Here we list 8 crystals that contain hafnium together with their minimum direct gaps. The values are results of evGW@r2SCAN calculations that we run in VASP 6.6.1. We relax the crystal structures with r2SCAN before these calculations. Unlike the other values, the mean atomic mass follows directly from the formula.

```
crystal    structure  minimum direct gap (eV)  mean atomic mass (u)
Hf3SnO8           P2                     6.55                  65.2
HfZnO3           R-3                     6.68                  58.4
HfSnS4         P-4m2                     2.41                  70.9
HfSnPb2O6     P4/mmm                     3.00                  80.8
HfO2          P2_1/c                     6.52                  70.2
Hf3GeO8         Pmmm                     4.08                  61.3
Hf3SnS8           P2                     1.58                  75.9
Ba2HfTiO6       P4mm                     5.18                  59.7
```

The minimum direct gap ranges from 1.58 eV for Hf3SnS8 to 6.68 eV for HfZnO3. In most cases, a larger minimum direct gap goes together with a lower mean atomic mass. One departure is seen for Hf3SnO8, whose minimum direct gap of 6.55 eV is larger than the 5.18 eV of Ba2HfTiO6, while its mean atomic mass of 65.2 u is higher than the 59.7 u of Ba2HfTiO6. The tendency also fails for HfO2 and Hf3GeO8. HfO2 reaches a larger minimum direct gap than Hf3GeO8, 6.52 eV against 4.08 eV, and still ends up with a higher mean atomic mass: 70.2 u compared with 61.3 u.